### Data set of effective electron mass and minimum direct gap for crystals that contain sulfur

Here you will find calculated values of the effective electron mass and minimum direct gap for 7 crystals that contain sulfur. The calculations were done with GLLB-SC in GPAW 26.7.0. All crystal structures in this set come from an earlier relaxation with PBE+D3(BJ). The mean atomic mass depends only on the formula and is listed for reference, not as a calculated result.

| crystal | structure | mean atomic mass (u) | electron mass (mₑ) | minimum direct gap (eV) |
|---|---|---|---|---|
| ZrSn2S6 | P-3m1 | 57.9 | 0.63 | 2.44 |
| Hf3SnS8 | P-3m1 | 75.9 | 0.57 | 2.56 |
| WMo3Se5S3 | P3m1 | 80.2 | 0.66 | 1.60 |
| Sn4SeS7 | P3m1 | 64.9 | 0.42 | 2.29 |
| HfS2 | CdI2 type | 80.9 | 0.62 | 2.75 |
| ZnPbSeS | P3m1 | 95.9 | 0.15 | 0.63 |
| HfSn2S6 | P-3m1 | 67.6 | 0.53 | 2.57 |

There is no clear connection between the effective electron mass and the minimum direct gap among these crystals. The largest minimum direct gap in the table belongs to HfS2, at 2.75 eV. The smallest belongs to ZnPbSeS, at 0.63 eV. Averaged over the 3 crystals that contain selenium, the minimum direct gap is 1.51 eV. For the remaining crystals the mean is 2.58 eV.